# Crystals of space group P6_3mc: elastic constant C33 and formation energy

The elastic constant C33 and formation energy given here for 15 crystals of space group P6_3mc are calculated values (MACE-MPA-0, MACE 0.3.16).

```
crystal,C33 (GPa),formation energy (eV/atom)
Li6MgO4,172.70,-1.9475
Zn2CdO3,187.90,-1.3924
Mg2HgS3,90.84,-0.9833
MgZnSe2,88.12,-0.9813
Ti2Cr2AlN3,356.64,-0.9418
ZnS,131.96,-0.8164
NdAuPb,72.74,-0.6607
Be2HgS3,167.84,-0.6250
CaIn2SbP,65.67,-0.4827
NbCrAlC,285.47,-0.3433
ZnHg3S4,93.31,-0.2942
LiZnGe,38.98,-0.2072
VAlC2,220.68,0.0343
HfSiC2,303.82,0.0605
MoC,117.72,0.3298
```

Sorting the crystals by elastic constant C33 does not produce any clear ordering in formation energy. With 0.3298 eV/atom, the formation energy of MoC is the highest in the set. With -1.9475 eV/atom, that of Li6MgO4 is the lowest. The 4 crystals that contain carbon have a mean formation energy of 0.0203 eV/atom, compared with -0.8484 eV/atom for the others.